The table below lists the lattice parameter a, degree of spin polarisation near the Fermi level and density of 13 crystals of space group F-43m, as calculated with PBEsol in GPAW.

| crystal | a (Å) | degree of spin polarisation (%) | density (g/cm³) |
|---|---|---|---|
| Mn2CoSi | 5.567 | 97.5 | 7.581 |
| Co2NiSn | 5.860 | 68.8 | 9.747 |
| TiVBe4 | 6.275 | 45.5 | 3.626 |
| MnCoNiGe | 5.701 | 44.2 | 8.791 |
| MnNiRhSi | 5.805 | 32.3 | 8.306 |
| MnNiRhGe | 5.890 | 32.3 | 9.399 |
| MnNiRhSn | 6.112 | 31.7 | 9.752 |
| MnNiRhPb | 6.214 | 30.9 | 11.727 |
| MnInNiIr | 6.125 | 25.2 | 12.158 |
| NbNi4Sn | 6.749 | 19.7 | 9.643 |
| Mn2PtMo | 6.029 | 12.0 | 12.149 |
| LaCeCu4 | 7.429 | 10.3 | 8.640 |
| TaNbMn4 | 6.744 | 9.7 | 10.691 |

- A larger lattice parameter a is usually accompanied by a lower degree of spin polarisation near the Fermi level in this table.
- Not every pair follows the trend. TiVBe4, whose lattice parameter a is larger than that of Mn2PtMo (6.275 Å versus 6.029 Å), has a degree of spin polarisation near the Fermi level of 45.5 %, which is higher than the 12.0 % found for Mn2PtMo.
- Of all the entries, Mn2CoSi shows the highest degree of spin polarisation near the Fermi level (97.5 %) and TaNbMn4 the lowest (9.7 %).